## Values of band gap and effective hole mass across crystals of space group P3m1

Using GPAW 26.7.0 at the r2SCAN+D3(BJ) level, we calculated the band gap and effective hole mass of 8 crystals of space group P3m1. The table summarizes the results. The crystal structures were relaxed beforehand with PBE+D3(BJ). The mean atomic mass is not a calculated result but follows from the chemical formula.

| crystal | band gap (eV) | hole mass (mₑ) | mean atomic mass (u) |
|---|---|---|---|
| AlGa4In3Te8 | 0.52 | 0.203 | 104 |
| GaIn3Se3S | 0.82 | 0.237 | 85 |
| Ga7InSe8 | 1.08 | 0.259 | 77 |
| Ga4In4Se5S3 | 0.98 | 0.326 | 77 |
| Ga6In2Se5S3 | 1.20 | 0.333 | 71 |
| Al4Te2SeS | 1.23 | 0.407 | 59 |
| Ga3InS4 | 1.67 | 0.410 | 57 |
| Sn3SeS5 | 1.08 | 0.595 | 66 |

At the extremes of effective hole mass lie Sn3SeS5, with 0.595 mₑ, and AlGa4In3Te8, with 0.203 mₑ. In most cases, the effective hole mass is smaller where the mean atomic mass is higher. Compared with Al4Te2SeS, Sn3SeS5 has a higher mean atomic mass, 66 u against 59 u, and nevertheless a larger effective hole mass, 0.595 mₑ against 0.407 mₑ.